# Calculated band gap and electron affinity of films with (11-20) faces

For 7 films with (11-20) faces, we calculated the band gap and electron affinity with PBE+D3, using VASP. The results are collected in the table below. The crystal structures were relaxed beforehand with LDA, a different method from the one used for these values.

```json
[
  {"crystal": "Li3Sb(11-20)", "crystal structure": "P6_3/mmc", "film": "4.6 Å", "band gap (eV)": 0.85, "electron affinity (eV)": 2.6},
  {"crystal": "CsICl2(11-20)", "crystal structure": "R-3m", "film": "15.0 Å", "band gap (eV)": 2.11, "electron affinity (eV)": 3.5},
  {"crystal": "CdHgSeS(11-20)", "crystal structure": "R3m", "film": "4.2 Å", "band gap (eV)": 1.56, "electron affinity (eV)": 3.9},
  {"crystal": "MgHgSe2(11-20)", "crystal structure": "P3m1", "film": "8.5 Å", "band gap (eV)": 1.54, "electron affinity (eV)": 4.2},
  {"crystal": "Hg2TeS(11-20)", "crystal structure": "R3m", "film": "6.5 Å", "band gap (eV)": 0.82, "electron affinity (eV)": 4.3},
  {"crystal": "Ge3C(11-20)", "crystal structure": "P3m1", "film": "8.9 Å", "band gap (eV)": 0.25, "electron affinity (eV)": 4.3},
  {"crystal": "ZnCdO2(11-20)", "crystal structure": "R3m", "film": "10.0 Å", "band gap (eV)": 0.71, "electron affinity (eV)": 4.9}
]
```

In most cases, the crystal with the larger electron affinity has the smaller band gap. Against the tendency, the band gap of CdHgSeS(11-20) is larger than that of Li3Sb(11-20) (1.56 eV against 0.85 eV), even though CdHgSeS(11-20) has the larger electron affinity (3.9 eV against 2.6 eV). At the top of the range in electron affinity sits ZnCdO2(11-20) with 4.9 eV, and at the bottom Li3Sb(11-20) with 2.6 eV.